Computed density of states near the Fermi level, formation energy, elastic constant C44 and minimum optical phonon frequency for crystals of two elements

For 10 crystals of two elements, the table gives the density of states near the Fermi level, formation energy, elastic constant C44 and minimum optical phonon frequency as HSE06 calculations in the unnamed code yield them.

```
crystal     structure  DOS within 0.2 eV of the Fermi level (states/eV per atom)  formation energy (eV/atom)  C44 (GPa)  min. optical phonon at Γ (cm⁻¹)
Pd3Se2            R32                                                       0.29                      −0.405         40                           114.39
TaPt2          I4/mmm                                                       0.29                      −0.941        103                           113.60
CuAg          WC type                                                       0.25                       0.108         27                            80.35
Ti2In        P6_3/mmc                                                       0.70                      −0.150         59                            70.39
Ta3Pd           Pm-3n                                                       0.72                      −0.213         73                            70.69
Au4W             I4/m                                                       0.70                       0.519         34                            79.06
In2Rh    antifluorite                                                       0.42                      −0.448         32                           143.30
TaMo7          P4/mmm                                                       0.45                      −0.072        113                           141.04
Ta3Pt           Pm-3n                                                       0.91                      −0.508         88                            52.10
Cu2Mo          P6/mmm                                                       0.68                       0.403         58                            60.71
```

As a rule, the crystals with the higher density of states near the Fermi level show the lower minimum optical phonon frequency. Compare In2Rh with CuAg: the density of states near the Fermi level of In2Rh, 0.42 states/eV per atom, exceeds that of CuAg, 0.25 states/eV per atom, yet the minimum optical phonon frequency of In2Rh, 143.30 cm⁻¹, is higher than the 80.35 cm⁻¹ of CuAg. We also find the reverse behaviour for Ta3Pd and Cu2Mo: the density of states near the Fermi level of Ta3Pd (0.72 states/eV per atom) is higher than that of Cu2Mo (0.68 states/eV per atom), but the minimum optical phonon frequency of Ta3Pd (70.69 cm⁻¹) is higher than that of Cu2Mo (60.71 cm⁻¹). At the top of the range in minimum optical phonon frequency stands In2Rh with 143.30 cm⁻¹. At the bottom stands Ta3Pt with 52.10 cm⁻¹.